Below are the longitudinal speed of sound and elastic constant C13 of 8 crystals of space group P6_3mc. None of these values is measured: each was calculated with SevenNet-l3i5, using SevenNet 0.13.0.

```
crystal   longitudinal speed of sound (km/s)  C13 (GPa)
MoSiC2                                   8.2     196.21
ZnO                                      5.9      94.43
Mg2Hf3O8                                 5.3      71.58
LaAuPb                                   2.8      46.07
Ga2InP3                                  5.1      35.54
Ga2InAs3                                 4.1      31.92
MgZnSe2                                  4.2      31.91
CaCdGeP2                                 3.8      26.33
```

The highest longitudinal speed of sound here is that of MoSiC2, 8.2 km/s, and the lowest is found for LaAuPb, 2.8 km/s. On the whole, the elastic constant C13 is higher where the longitudinal speed of sound is higher. Compare MgZnSe2 with LaAuPb: MgZnSe2 has the higher longitudinal speed of sound (4.2 km/s against 2.8 km/s) but the lower elastic constant C13 (31.91 GPa against 46.07 GPa).